For 8 crystals that contain chlorine we tabulate the Poisson's ratio and density. These are computed results, obtained with PET-MAD-S 1.6+D3(BJ) using UPET.

| crystal | structure | Poisson's ratio | density (g/cm³) |
|---|---|---|---|
| CuBiSbCl | P3m1 | 0.30 | 6.1 |
| Cd3Br5Cl | Cm | 0.28 | 5.1 |
| BaCaNCl | R3m | 0.26 | 4.2 |
| ZrHfBr4Cl4 | P2 | 0.24 | 4.1 |
| ZnCd2Cl6 | P-3m1 | 0.30 | 4.0 |
| NaAgCl2 | P4/mmm | 0.35 | 3.9 |
| Zr2Br3Cl5 | P1 | 0.26 | 3.4 |
| CaCl2 | CdI2 type | 0.26 | 2.2 |

Across the table, the Poisson's ratio does not follow the density in any clear way. The highest density in the table belongs to CuBiSbCl, at 6.1 g/cm³, and the lowest to CaCl2, at 2.2 g/cm³.